## Poisson's ratio, bulk modulus, effective electron mass and lattice parameter a for crystals of space group P3m1 that contain selenium

The following values are calculated, not measured: Poisson's ratio, bulk modulus, effective electron mass and lattice parameter a for 10 crystals of space group P3m1 that contain selenium, obtained with PBE in VASP.

| crystal | Poisson's ratio | bulk modulus (GPa) | electron mass (mₑ) | a (Å) |
|---|---|---|---|---|
| MgCd3Te2Se2 | 0.34 | 39 | 0.083 | 4.5135 |
| Zn4Te3Se | 0.29 | 46 | 0.087 | 4.2894 |
| Mg4TeSeS2 | 0.34 | 45 | 0.225 | 4.2369 |
| Zn2TeSe | 0.29 | 48 | 0.080 | 4.2119 |
| ZnCdSe2 | 0.33 | 49 | 0.069 | 4.2070 |
| Mg3Zn2CdSe6 | 0.33 | 48 | 0.126 | 4.1997 |
| Mg2Hg2SeS3 | 0.35 | 50 | 0.091 | 4.1915 |
| Zn4Te2SeS | 0.30 | 50 | 0.095 | 4.1640 |
| Mg2SeS | 0.34 | 50 | 0.231 | 4.1498 |
| Zn3CdSe2S2 | 0.31 | 58 | 0.109 | 4.0169 |

As a rule, though not without exceptions, a larger lattice parameter a goes together with a lower bulk modulus in this table. This does not hold for Zn4Te3Se and Mg4TeSeS2. Although the lattice parameter a of Zn4Te3Se is larger (4.2894 Å compared with 4.2369 Å), its bulk modulus is higher (46 GPa compared with 45 GPa). Of the crystals listed, Zn3CdSe2S2 has the highest bulk modulus, at 58 GPa, while MgCd3Te2Se2 has the lowest, at 39 GPa. A mean bulk modulus of 46 GPa is found for the 5 crystals that contain tellurium, compared with 51 GPa for the remainder.